**Table of lattice parameter a and band gap for crystals of space group P-62m that contain sulfur**

This table holds calculated lattice parameter a and band gap for 8 crystals of space group P-62m that contain sulfur. The calculations used PBEsol and were run in the unnamed code. Mean atomic masses are taken from the formulas and are not calculated results.

| crystal | a (Å) | mean atomic mass (u) | band gap (eV) |
|---|---|---|---|
| Mg6SeS5 | 6.3469 | 32 | 3.140 |
| Mg6Se5S | 6.5783 | 48 | 2.481 |
| Cd6SeS5 | 6.6504 | 76 | 0.496 |
| Ca6SeS5 | 6.8292 | 40 | 2.313 |
| Hf3P2S3 | 7.0317 | 87 | 0.000 |
| Hf3As2S3 | 7.1034 | 98 | 0.000 |
| CoSb6S2 | 7.8655 | 95 | 0.000 |
| K5AgS3 | 8.4564 | 44 | 1.146 |

- In this set, K5AgS3 has the largest lattice parameter a and Mg6SeS5 the smallest lattice parameter a, with values of 8.4564 Å and 6.3469 Å.
- The band gap and the lattice parameter a tend to move in opposite directions in this set.
- An exception to this is K5AgS3. Its band gap (1.146 eV) is larger than that of Hf3P2S3 (0.000 eV), yet its lattice parameter a (8.4564 Å) is larger than the 7.0317 Å of Hf3P2S3.
- Crystals that contain selenium (4 of them) average 6.6012 Å in lattice parameter a, while the others average 7.6143 Å.